## Calculated elastic constant C12, density and transverse speed of sound of crystals with the rock-salt structure that contain oxygen

The table below lists the elastic constant C12, density and transverse speed of sound of 11 crystals with the rock-salt structure that contain oxygen, as calculated with r2SCAN in VASP.

| crystal | C12 (GPa) | density (g/cm³) | transverse speed of sound (km/s) |
|---|---|---|---|
| EuO | 54.0 | 8.73 | 2.7 |
| ZnO | 154.8 | 6.91 | 3.2 |
| YO | 63.5 | 6.32 | 3.8 |
| NiO | 131.0 | 6.75 | 3.8 |
| CeO | 65.6 | 8.48 | 3.2 |
| PbO | 61.2 | 10.43 | 2.0 |
| MgO | 96.3 | 3.63 | 6.2 |
| LaO | 69.9 | 7.56 | 3.0 |
| SrO | 48.0 | 4.98 | 3.5 |
| CaO | 58.4 | 3.35 | 5.0 |
| CuO | 187.4 | 7.17 | 2.4 |

The density and the transverse speed of sound generally moved in opposite directions: a higher density mostly went with a lower transverse speed of sound. Compared with CuO, CeO had a higher density, 8.48 g/cm³ against 7.17 g/cm³, and yet a higher transverse speed of sound, 3.2 km/s against 2.4 km/s, contrary to the tendency. Of the crystals in the table, MgO had the highest transverse speed of sound, at 6.2 km/s, and PbO the lowest, at 2.0 km/s. The series MgO 6.2 km/s, CaO 5.0 km/s, SrO 3.5 km/s differed only in one element, taken from successive rows of the same group, and showed a drop in transverse speed of sound at each step.